# Crystals of space group P3m1: lattice parameter a and cohesive energy

This table covers 6 crystals of space group P3m1 and gives lattice parameter a and cohesive energy for each. The values come from r2SCAN calculations run in VASP 6.6.1.

| crystal | a (Å) | cohesive energy (eV/atom) |
|---|---|---|
| AlInSbAs | 4.3033 | 3.196 |
| AlInAsP | 4.0847 | 3.550 |
| AgGaS2 | 3.5686 | 3.387 |
| AlAgS2 | 3.5124 | 3.930 |
| GaAlN2 | 3.1458 | 5.119 |
| GaAgO2 | 2.9719 | 4.181 |

Crystals with a larger lattice parameter a tend to have a lower cohesive energy. Exceptions exist. Take AlInAsP: its lattice parameter a, 4.0847 Å, is larger than that of AgGaS2, 3.5686 Å. Yet its cohesive energy, 3.550 eV/atom, is higher than that of AgGaS2, 3.387 eV/atom. No crystal in the table exceeds GaAlN2 in cohesive energy, at 5.119 eV/atom. None falls below AlInSbAs, at 3.196 eV/atom.